### Crystals that contain barium and their band gaps

The numbers below are calculated, not measured. They give band gaps for 8 crystals that contain barium, from LDA runs in VASP. The structures were relaxed first, with r2SCAN. These calculations used them as they were. The mean atomic mass isn't a calculated result. It follows from the formula. One caveat: some of these crystals exist only on paper. Whether all of them can be made is not shown by these calculations.

```
crystal,structure,band gap (eV),mean atomic mass (u)
BaZrHfPbO6,I-4,3.23,71.02
BaHfTi2O7,Imma,2.50,47.60
BaTiO3,R3m,2.39,46.64
Ba2TiSnO6,P4/mmm,1.76,53.72
Ba2TaInO6,P4/mmm,0.56,66.64
BaZn3Ga,I4mm,0.00,80.64
Ba2N,R-3m,0.00,96.22
Ba2PdPbO4,I4/mmm,0.00,81.53
```

There is a rough inverse trend. A larger band gap mostly comes with a lower mean atomic mass. It doesn't hold for every pair. BaZrHfPbO6 has a band gap of 3.23 eV and BaTiO3 one of 2.39 eV. Still, the mean atomic mass of BaZrHfPbO6 (71.02 u) is higher than that of BaTiO3 (46.64 u). Group the crystals by whether they contain titanium. The 3 that do have a mean band gap of 2.22 eV. The others come to 0.76 eV.